The table lists longitudinal speed of sound and Debye temperature for 15 crystals that contain tellurium. All values were calculated at the r2SCAN level with the unnamed code.

| crystal | longitudinal speed of sound (km/s) | elastic Debye temperature (K) |
|---|---|---|
| Mg3TeSeS (P3m1) | 4.670 | 254.02 |
| Zn4TeSe3 (P3m1) | 4.253 | 262.07 |
| Nb3Te4 (P6_3/m) | 3.988 | 257.76 |
| ThAsTe (P4/nmm) | 3.875 | 232.83 |
| Ga2CuAgTe3Se (P1) | 3.778 | 217.86 |
| PdPt3Te8 (R-3) | 3.719 | 204.11 |
| ZnCdTe2 (Cm) | 3.502 | 191.01 |
| CdTe (rock salt) | 3.427 | 194.26 |
| AlCdBiTe (R3m) | 3.410 | 188.81 |
| Ge4TeSe3 (R3m) | 3.336 | 218.87 |
| CdTe (P3_221) | 3.312 | 179.23 |
| AlGa2Cd3Bi3Te3 (Cm) | 3.275 | 181.38 |
| GaCdBiTe (R3m) | 3.217 | 177.76 |
| Au2HgSiTe4 (I-42m) | 3.102 | 153.58 |
| Hg4TeS3 (P-43m) | 3.027 | 141.75 |

A higher longitudinal speed of sound mostly goes with a higher Debye temperature here. ZnCdTe2 breaks the pattern when set beside Ge4TeSe3. Its longitudinal speed of sound is higher (3.502 km/s against 3.336 km/s). Its Debye temperature, however, is lower (191.01 K against 218.87 K). Averaged over the 4 crystals that contain selenium, the longitudinal speed of sound is 4.009 km/s. For the rest it is 3.441 km/s. Mg3TeSeS has the highest longitudinal speed of sound here (4.670 km/s). Hg4TeS3 has the lowest (3.027 km/s).